## The surface energy and mean nearest-neighbour distance of films that contain barium

The table below lists the surface energy and mean nearest-neighbour distance of 8 films that contain barium, all calculated with PET-OMAD-S in UPET.

```
crystal,crystal structure,film,surface energy (J/m²),mean nearest-neighbour distance (Å)
Ba2LaNbO6(010),C2/m,12.1 Å,0.9,2.15
BaPb3(0001),R-3m,5.7 Å,0.3,3.31
BaAl2In2(010),Imm2,4.7 Å,0.7,2.88
BaSi(100),Cmcm,9.9 Å,0.6,2.85
RbBa2PCl2(11-20),P-6m2,8.9 Å,0.4,3.06
Ba3SrBi2(100),Immm,10.6 Å,0.3,3.49
BaCd2P2(11-20),P-3m1,8.9 Å,0.6,2.70
BaAgBi(11-20),P6_3/mmc,4.9 Å,0.6,2.94
```

Crystals whose surface energy is higher mostly turn out to have a smaller mean nearest-neighbour distance. BaAl2In2(010) and BaCd2P2(11-20) are a case where the tendency fails, since BaAl2In2(010) has the higher surface energy (0.7 J/m² compared with 0.6 J/m²) but a mean nearest-neighbour distance that is larger (2.88 Å compared with 2.70 Å).